# Data set of density of states near the Fermi level and degree of spin polarisation near the Fermi level for crystals of four elements

The density of states near the Fermi level and degree of spin polarisation near the Fermi level given here for 6 crystals of four elements were obtained by calculation, using r2SCAN+rVV10 as implemented in VASP 6.6.1. Before these calculations, all structures were relaxed with a different method, PBEsol. Please keep in mind that the mean atomic mass follows from the formula alone and did not come out of the calculations.

| crystal | structure | mean atomic mass (u) | DOS within 0.2 eV of the Fermi level (states/eV per atom) | degree of spin polarisation (%) |
|---|---|---|---|---|
| MnAlAgPt | F-43m | 96.22 | 0.4 | 17.33 |
| Ba2CuTeO6 | I4/mmm | 56.18 | 0.1 | 99.99 |
| AlCoNiCu | P4mm | 52.04 | 0.7 | 44.02 |
| NbMn2FeO6 | R3 | 35.46 | 0.3 | 36.54 |
| SrCaMn2O5 | Pmmm | 35.29 | 0.1 | 46.47 |
| Co3Ni2IrRu2 | Pmmm | 86.07 | 0.9 | 12.21 |

Ba2CuTeO6 has the highest degree of spin polarisation near the Fermi level in this set, 99.99 %, while Co3Ni2IrRu2 has the lowest, 12.21 %. The degree of spin polarisation near the Fermi level and the density of states near the Fermi level tend to run in opposite directions here: a higher degree of spin polarisation near the Fermi level usually comes with a lower density of states near the Fermi level. Compare AlCoNiCu with MnAlAgPt. Although AlCoNiCu has the higher degree of spin polarisation near the Fermi level (44.02 %, against 17.33 % for MnAlAgPt), its density of states near the Fermi level of 0.7 states/eV per atom is higher than the 0.4 states/eV per atom of MnAlAgPt. For the 3 crystals in the table that contain oxygen, the degree of spin polarisation near the Fermi level averages 61.00 %, while the remaining crystals average 24.52 %. Whether each of these crystals can be made is not something these calculations can show. Some exist only on paper.